Logged here are 7 films that contain zirconium with their surface energy and mean nearest-neighbour distance, computed at the EAM level using LAMMPS.

| crystal | crystal structure | film | surface energy (J/m²) | mean nearest-neighbour distance (Å) |
|---|---|---|---|---|
| ZrTi3(0001) | P6_3/mmc | 7.0 Å | 1.365 | 2.9560 |
| ZrTa(010) | Cmmm | 14.3 Å | 1.579 | 2.9218 |
| ZrTi2(11-20) | P-6m2 | 7.0 Å | 1.297 | 2.8378 |
| ZrTa2(100) | I4/mmm | 5.0 Å | 2.102 | 2.8363 |
| ZrAlCu2(110) | Heusler | 8.7 Å | 1.644 | 2.6702 |
| Zr2Ni(101) | I4/mcm | 10.2 Å | 1.897 | 2.6694 |
| ZrNi(010) | Cmcm | 5.0 Å | 2.036 | 2.6486 |

The largest mean nearest-neighbour distance in the table belongs to ZrTi3(0001) (2.9560 Å), and the smallest to ZrNi(010) (2.6486 Å). Where the mean nearest-neighbour distance is larger, the surface energy is mostly lower, though not in every case. ZrTa2(100) goes against this: its mean nearest-neighbour distance is larger than that of Zr2Ni(101) (2.8363 Å against 2.6694 Å), yet its surface energy is higher (2.102 J/m² against 1.897 J/m²). ZrTi2(11-20) and ZrTa2(100) have almost the same mean nearest-neighbour distance (2.8378 Å and 2.8363 Å), yet their values of surface energy differ clearly: 1.297 J/m² against 2.102 J/m².